## Surface energy, density of states near the Fermi level and mean nearest-neighbour distance of films with (001) faces

We look at 9 films with (001) faces. The table gives their surface energy, density of states near the Fermi level and mean nearest-neighbour distance. The values were calculated in VASP 6.6.1 with PBEsol.

| crystal | crystal structure | film | surface energy (J/m²) | DOS within 0.2 eV of the Fermi level (states/eV per atom) | mean nearest-neighbour distance (Å) |
|---|---|---|---|---|---|
| CrGeTe2(001) | Pnnm | 4.0 Å | 0.334 | 0.3 | 2.711 |
| GaAlP2(001) | Pmmn | 21.6 Å | 0.685 | 0.4 | 2.491 |
| PdSi(001) | Pmmn | 5.0 Å | 1.280 | 0.4 | 2.441 |
| Fe3Ni2(001) | Immm | 6.6 Å | 2.547 | 1.0 | 2.399 |
| Ni(001) | fcc | 3.5 Å | 2.579 | 1.7 | 2.367 |
| CoNiSi4(001) | C2/m | 12.9 Å | 2.023 | 0.4 | 2.282 |
| CoNiSiGe(001) | P2_1/m | 5.8 Å | 1.911 | 0.6 | 2.279 |
| ScN(001) | rock salt | 8.9 Å | 1.348 | 0.0 | 2.175 |
| Ti2CrN3(001) | Immm | 8.8 Å | 2.780 | 0.4 | 2.015 |

The mean nearest-neighbour distance and the surface energy mostly move in opposite ways. A crystal with a larger mean nearest-neighbour distance usually has a lower surface energy. The trend fails for Fe3Ni2(001) and ScN(001). Their mean nearest-neighbour distance values are 2.399 Å and 2.175 Å. Their surface energy values are 2.547 J/m² and 1.348 J/m². The surface energy of Fe3Ni2(001) is higher, although its mean nearest-neighbour distance is larger. The surface energy ranges from 0.334 J/m² for CrGeTe2(001) to 2.780 J/m² for Ti2CrN3(001).